This table holds calculated values for 12 crystals of two elements. It gives their density and mean nearest-neighbour distance. PBEsol in CP2K was used. The mean atomic mass is not a calculated result. It follows from the formula.

```
crystal             density (g/cm³)  mean nearest-neighbour distance (Å)  mean atomic mass (u)
FeSi (P2_13)                   6.48                                2.264                 41.97
MnS (R-3m)                     4.51                                2.520                 43.50
NbAl2 (fluorite)               4.06                                2.693                 48.96
MoC (WC type)                  8.71                                2.190                 53.98
MoSi (Cmmm)                    7.27                                2.521                 62.02
NiCu4 (R-3m)                   9.21                                2.502                 62.58
TaAl3 (Cmmm)                   6.67                                2.743                 65.47
Ti3Sn (Cu3Au type)             6.13                                2.929                 65.58
TiBr2 (fluorite)               4.90                                2.838                 69.22
Cs2O (Pnnm)                    4.72                                2.834                 93.94
PdSn (R-3m)                    9.54                                2.824                112.56
W3Mo5 (C2/m)                  13.75                                2.720                128.91
```

Crystals with a higher mean atomic mass mostly have a larger mean nearest-neighbour distance. One exception is W3Mo5. It has a higher mean atomic mass than Ti3Sn (128.91 u against 65.58 u), but a smaller mean nearest-neighbour distance (2.720 Å against 2.929 Å).